### Minimum direct gap and electron affinity of films with (11-20) faces

This table gives 7 films with (11-20) faces and their minimum direct gap and electron affinity. All values come from revPBE calculations run in PySCF. The calculations used structures relaxed beforehand with PBE.

| crystal | crystal structure | film | minimum direct gap (eV) | electron affinity (eV) |
|---|---|---|---|---|
| Cd3SeS2(11-20) | P3m1 | 4.3 Å | 2.234 | 3.593 |
| HgZnTe2(11-20) | R3m | 4.5 Å | 2.012 | 3.299 |
| GaInAsN(11-20) | P3m1 | 3.8 Å | 1.810 | 3.495 |
| AlInAsP(11-20) | P3m1 | 10.3 Å | 1.434 | 3.807 |
| B2SbP(11-20) | P3m1 | 3.5 Å | 0.939 | 4.175 |
| B2PN(11-20) | R3m | 7.3 Å | 0.918 | 4.736 |
| Al2GaSb2As(11-20) | P3m1 | 6.4 Å | 0.340 | 4.616 |

Of the crystals in the table, B2PN(11-20) has the largest electron affinity, at 4.736 eV. HgZnTe2(11-20) has the smallest, at 3.299 eV. The electron affinity and the minimum direct gap tend to move in opposite directions. A larger electron affinity usually goes with a smaller minimum direct gap.

Compare Cd3SeS2(11-20) and HgZnTe2(11-20). The electron affinity is 3.593 eV for Cd3SeS2(11-20) and 3.299 eV for HgZnTe2(11-20). The minimum direct gap is 2.234 eV for Cd3SeS2(11-20) and 2.012 eV for HgZnTe2(11-20). So Cd3SeS2(11-20) has the larger electron affinity but the larger minimum direct gap. The table holds 3 crystals that contain phosphorus. The mean electron affinity is 4.239 eV for these and 3.751 eV for the rest.